## Computed lattice parameter a, transverse speed of sound and elastic constant C33 for crystals of space group P4/mmm that contain bismuth

The table lists lattice parameter a, transverse speed of sound and elastic constant C33 for 14 crystals of space group P4/mmm that contain bismuth, all computed with PBEsol in VASP 6.6.1.

| crystal | a (Å) | transverse speed of sound (km/s) | C33 (GPa) |
|---|---|---|---|
| CaPbBi2 | 5.0225 | 1.09 | 59.53 |
| BaPbBi2 | 5.1049 | 1.40 | 66.95 |
| NaBi | 3.3997 | 1.57 | 51.43 |
| BaPd2Bi2 | 4.5857 | 1.57 | 97.63 |
| CsBi | 3.5285 | 1.63 | 63.07 |
| BaSrBiCl | 4.6735 | 1.74 | 79.80 |
| LuBi2ClO4 | 3.8209 | 2.17 | 94.81 |
| LuBi2IO4 | 3.8676 | 2.18 | 87.53 |
| LuBi2BrO4 | 3.8390 | 2.18 | 85.91 |
| YBi2ClO4 | 3.8450 | 2.28 | 91.53 |
| CaMg2BiN | 4.4228 | 3.13 | 140.75 |
| LuGa2BiO6 | 3.8129 | 3.28 | 336.70 |
| Sr2AlBiO6 | 4.0289 | 3.76 | 251.74 |
| NaTi2BiO6 | 3.8534 | 3.82 | 329.78 |

The elastic constant C33 and the transverse speed of sound tend to move together: higher elastic constant C33, higher transverse speed of sound. BaPd2Bi2 breaks the pattern relative to LuBi2BrO4, with a higher elastic constant C33 (97.63 GPa vs 85.91 GPa) but a lower transverse speed of sound (1.57 km/s vs 2.18 km/s).

Down the group, the elastic constant C33 is not monotonic (LuBi2ClO4 94.81 GPa, LuBi2BrO4 85.91 GPa, LuBi2IO4 87.53 GPa). The elastic constant C33 ranges from 51.43 GPa for NaBi to 336.70 GPa for LuGa2BiO6. Averaged over the 7 crystals that contain oxygen, the elastic constant C33 is 182.57 GPa, against 79.88 GPa for the rest.